Computed minimum direct gap, mean nearest-neighbour distance and formation energy for a set of crystals that contain mercury

What follows is a table of 8 crystals that contain mercury together with their minimum direct gap, mean nearest-neighbour distance and formation energy, each value calculated with r2SCAN in VASP.

| crystal | structure | minimum direct gap (eV) | mean nearest-neighbour distance (Å) | formation energy (eV/atom) |
|---|---|---|---|---|
| Rb2HgO2 | I4/mmm | 2.518 | 2.303 | −1.16 |
| Zn5HgS6 | Pm | 1.784 | 2.345 | −0.84 |
| Mg3HgSe2S2 | Cm | 1.774 | 2.510 | −1.22 |
| Zn5HgS6 | P3m1 | 1.397 | 2.347 | −0.83 |
| Zn2HgS3 | R3m | 1.114 | 2.365 | −0.68 |
| TiCu2HgTe4 | I-42m | 0.296 | 2.624 | −0.32 |
| CdHgSeS | Ima2 | 0.284 | 2.588 | −0.49 |
| Mg4Hg2TeSe5 | P3m1 | 0.168 | 2.619 | −1.01 |

The largest mean nearest-neighbour distance in this set belongs to TiCu2HgTe4 (2.624 Å), and the smallest mean nearest-neighbour distance belongs to Rb2HgO2 (2.303 Å). As a broad tendency, the crystals with a larger mean nearest-neighbour distance are the ones with a smaller minimum direct gap, though not in every case. The tendency does not hold for Mg3HgSe2S2 and Zn5HgS6 (P3m1). Here the crystal with the larger mean nearest-neighbour distance is Mg3HgSe2S2 (2.510 Å against 2.347 Å), but the minimum direct gap of Mg3HgSe2S2 (1.774 eV) is larger than that of Zn5HgS6 (P3m1) (1.397 eV).